Below are 10 films with (10-10) faces that contain nitrogen. The work function and density of states near the Fermi level shown for them are PBE results from GPAW.

```
crystal	crystal structure	film	work function (eV)	DOS within 0.2 eV of the Fermi level (states/eV per atom)
ZrN(10-10)	NiAs type	13.8 Å	3.40	0.38
Ti3CN2(10-10)	P-3m1	7.9 Å	3.90	0.42
TaMoN2(10-10)	P-3m1	10.0 Å	4.20	0.42
Nb2SiN3(10-10)	P-3m1	9.9 Å	3.92	0.47
NbN(10-10)	NiAs type	7.7 Å	3.59	0.47
Nb2MoN3(10-10)	–	8 Å, Mo at the surface	3.76	0.50
VMoN2(10-10)	P-3m1	9.7 Å	4.33	0.52
Ta3Mo3As2N4(10-10)	–	8 Å, As at the surface	4.80	0.59
TaNbN2(10-10)	P-3m1	5.1 Å	4.28	0.63
Ta2NbN3(10-10)	P-62m	4.4 Å	4.21	1.01
```

In the table, Ta3Mo3As2N4(10-10) has the largest work function. That value is 4.80 eV. At the other end sits ZrN(10-10), with 3.40 eV. The work function and the density of states near the Fermi level tend to move together. A larger work function usually comes with a higher density of states near the Fermi level. There can be exceptions.

Compare TaMoN2(10-10) with Nb2MoN3(10-10). The work function is 4.20 eV for TaMoN2(10-10) and 3.76 eV for Nb2MoN3(10-10). The density of states near the Fermi level is 0.42 states/eV per atom for TaMoN2(10-10) and 0.50 states/eV per atom for Nb2MoN3(10-10). So here the trend breaks, since the density of states near the Fermi level of TaMoN2(10-10) is lower. Take the 4 crystals that contain tantalum as one group. Their work function averages 4.37 eV. Everything else averages 3.82 eV.